### Films with (001) faces: surface energy and work function

The following table gathers calculated surface energy and work function for 21 films with (001) faces. The calculations were performed in CP2K at the PBE level.

| crystal | crystal structure | film | surface energy (J/m²) | work function (eV) |
|---|---|---|---|---|
| PdSe2(001) | Pa-3 | 9.3 Å | 0.21 | 4.84 |
| CdSe(001) | rock salt | 8.6 Å | 0.25 | 5.05 |
| CdNiSb4(001) | P2_1/c | 6.6 Å | 0.26 | 4.63 |
| PdTe2(001) | Pa-3 | 13.3 Å | 0.28 | 4.63 |
| AlIn6(001) | C2/m | 9.4 Å | 0.38 | 3.89 |
| Sn(001) | I4_1/amd | 11.3 Å | 0.41 | 4.05 |
| Sr2FeO4(001) | I4/mmm | 6.2 Å | 0.53 | 2.46 |
| ScSb(001) | rock salt | 17.7 Å | 0.54 | 4.45 |
| PtBi2(001) | Pa-3 | 6.8 Å | 0.56 | 4.28 |
| In2Ni3Sb2(001) | C2/m | 10.3 Å | 0.82 | 4.40 |
| Ni3Ag2Sn2(001) | C2/m | 15.2 Å | 0.98 | 4.22 |
| ZrN(001) | rock salt | 6.9 Å | 1.41 | 2.30 |
| Al2Cu2Pt(001) | C2/m | 17.8 Å | 1.45 | 3.90 |
| TiGe2(001) | Fddd | 10.9 Å | 1.51 | 4.26 |
| RuGe(001) | P2_13 | 7.2 Å | 1.62 | 4.70 |
| AlNi(001) | P2_13 | 9.3 Å | 1.82 | 4.47 |
| TiB(001) | Pnma | 9.1 Å | 3.12 | 3.53 |
| NbB(001) | Cmcm | 7.9 Å | 3.19 | 3.50 |
| TaW2(001) | Fmmm | 13.5 Å | 3.24 | 4.90 |
| V2B3(001) | Cmcm | 10.4 Å | 3.69 | 4.87 |
| VB(001) | Cmcm | 8.9 Å | 3.93 | 4.01 |

At 3.93 J/m², the surface energy of VB(001) is the highest in the table, whereas that of PdSe2(001), at 0.21 J/m², is the lowest. No evident connection between the surface energy and the work function emerges from these values.

Averaged over the 4 crystals that contain boron, the surface energy is 3.48 J/m², compared with 0.96 J/m² for the others. Consider NbB(001) and TaW2(001). Their surface energies are nearly equal, 3.19 J/m² against 3.24 J/m², whereas their work functions, 3.50 eV against 4.90 eV, are not.